Table of maximum atomic spin moment and maximum gap near the Fermi level for point defects in crystals that contain magnesium

This entry gives maximum atomic spin moment and maximum gap near the Fermi level for 18 point defects in crystals that contain magnesium. The values come from LDA calculations in VASP 6.6.1. Relaxation of the structures was done earlier, with r2SCAN.

| crystal | crystal structure | defect | max. spin moment of an atom (μB) | max. gap near the Fermi level (eV) |
|---|---|---|---|---|
| KNaMg2F6 | P4/mmm | 8.33% O | 0.68 | 4.773 |
| Mg2SiO4 | Cmc2_1 | B-doped, cell of 42 atoms | 0.46 | 3.904 |
| MgSiO3 | Cmcm | 25% Bi | 0.37 | 3.503 |
| MgCN2 | R-3m | Se-doped, cell of 64 atoms | 0.22 | 2.975 |
| MgSiN2 | Pna2_1 | V-doped, cell of 32 atoms | 0.89 | 2.565 |
| NaMgBO3 | C2/c | Pb-doped, cell of 36 atoms | 0.29 | 2.286 |
| Mg2ZrO4 | I-42d | 12.5% N | 0.51 | 2.276 |
| MgCdSiSnO6 | R3 | Cd-on-Sn antisite, cell of 70 atoms | 0.21 | 2.113 |
| MgH2 | rutile | H vacancy, cell of 47 atoms | 0.03 | 2.060 |
| MgSc2GeO6 | P2_1/c | P-doped, cell of 40 atoms | 0.31 | 1.992 |
| MgMnO3 | R-3 | Zn-doped, cell of 40 atoms | 2.57 | 1.482 |
| MgO | rock salt | Rh-doped, cell of 54 atoms | 0.72 | 1.312 |
| Mg2AlAgTe4 | I-42m | Ti-doped, cell of 40 atoms | 0.88 | 1.216 |
| MgSe | zinc blende | Bi-doped, cell of 54 atoms | 0.31 | 1.185 |
| Mg3Zn5O8 | Cm | Ag-doped, cell of 32 atoms | 0.29 | 0.994 |
| La2MgCoO6 | R-3 | Ir-doped, cell of 40 atoms | 1.09 | 0.580 |
| Mg2Cd3Se5 | I-4m2 | Bi-doped, cell of 50 atoms | 0.24 | 0.488 |
| Mg2ZnCd3O6 | Cm | Ag-doped, cell of 24 atoms | 0.25 | 0.260 |

The maximum gap near the Fermi level does not follow the maximum atomic spin moment in any clear way in these data. KNaMg2F6 with 8.33% O has the largest maximum gap near the Fermi level in the table, 4.773 eV. Ag-doped Mg2ZnCd3O6 has the smallest maximum gap near the Fermi level, 0.260 eV. Mean maximum gap near the Fermi level: 3.021 eV for the 4 crystals that contain silicon, 1.706 eV for the rest.